Using VASP 6.6.1 with r2SCAN, we computed the electron affinity, band gap and ionisation energy of 12 films that contain potassium. The results are listed in the table. All crystals had first been relaxed with PBEsol, and these structures were then used for the calculations.

```
crystal             crystal structure                     film  electron affinity (eV)  band gap (eV)  ionisation energy (eV)
K3S2Cl3O7(010)                      –    8 Å, S at the surface                   2.624            3.8                   6.419
KCl(001)                    rock salt                   15.6 Å                   0.721            5.8                   6.548
K4HgP2(11-20)                    R-3m                   11.2 Å                   1.788            0.9                   2.728
K3AuGe4(100)                     Pmmn                   16.4 Å                   2.693            0.4                   3.064
K3Ag2Bi5S10(11-20)                  –  10 Å, Ag at the surface                   4.407            1.0                   5.433
KMgSb(10-10)                   P6_3mc                    8.3 Å                   1.503            1.1                   2.646
KLaTiO4(100)                   P4/nmm                    3.8 Å                   1.581            3.9                   5.524
KScO2(11-20)                     R-3m                    9.6 Å                   0.739            3.2                   3.954
KF(001)                     rock salt                    5.3 Å                   0.376            5.9                   6.313
KNaI2(11-20)                     R-3m                    4.7 Å                   1.521            4.4                   5.908
CsKS(110)                half-Heusler                    5.5 Å                   0.896            2.2                   3.113
KZnP(11-20)                         –    8 Å, K at the surface                   2.151            1.8                   3.973
```

The largest band gap in the table was found for KF(001), at 5.9 eV, while the smallest band gap was that of K3AuGe4(100), at 0.4 eV. Crystals with a higher ionisation energy tended to have a larger band gap as well.

K3Ag2Bi5S10(11-20) and CsKS(110) went against this. With 5.433 eV, K3Ag2Bi5S10(11-20) had a higher ionisation energy than CsKS(110), which had 3.113 eV. Even so, the band gap of K3Ag2Bi5S10(11-20), 1.0 eV, was smaller than that of CsKS(110), 2.2 eV. With an ionisation energy of 5.433 eV, K3Ag2Bi5S10(11-20) was almost level with KLaTiO4(100), which had 5.524 eV. The band gap of the two, however, was 1.0 eV and 3.9 eV, a clear difference.